# Worked example: band gap, effective electron mass, density and volume per atom of crystals of space group Pm

The table below lists the band gap, effective electron mass, density and volume per atom of 11 crystals of space group Pm, all calculated with PBEsol in VASP 6.6.1.

| crystal | band gap (eV) | electron mass (mₑ) | density (g/cm³) | volume per atom (Å³) |
|---|---|---|---|---|
| Al2Ga4SbP5 | 0.496 | 0.13 | 3.92 | 21.53 |
| Mg2Zn3Cd3O8 | 0.497 | 0.13 | 5.51 | 13.38 |
| In4TeSeS2 | 0.470 | 0.26 | 5.84 | 25.96 |
| YSc4Al3N8 | 0.369 | 0.28 | 4.53 | 10.59 |
| Zn2Pb6Se5S3 | 0.496 | 0.30 | 7.31 | 26.47 |
| ScAl2GaO6 | 3.408 | 0.41 | 4.23 | 10.38 |
| Y3Sc2B3N8 | 0.757 | 0.44 | 3.93 | 13.22 |
| ZrHfSiGeO8 | 2.457 | 0.52 | 6.52 | 10.57 |
| Rb4ZnHgCl8 | 3.083 | 0.76 | 3.32 | 31.82 |
| CdPbS2O6 | 2.521 | 1.09 | 5.92 | 13.46 |
| TiSiGeN4 | 1.864 | 1.34 | 3.99 | 12.16 |

- There is a tendency here: the larger the band gap, the larger the effective electron mass. It does not hold for every pair.
- Compare ScAl2GaO6 with TiSiGeN4. Although ScAl2GaO6 has the larger band gap of the two (3.408 eV and 1.864 eV), its effective electron mass of 0.41 mₑ is smaller than the 1.34 mₑ of TiSiGeN4.
- The largest band gap in this table is that of ScAl2GaO6, 3.408 eV, while the smallest is that of YSc4Al3N8, 0.369 eV.
- If we pick out the 4 crystals that contain oxygen, their average band gap is 2.221 eV. For the others, it is 1.076 eV.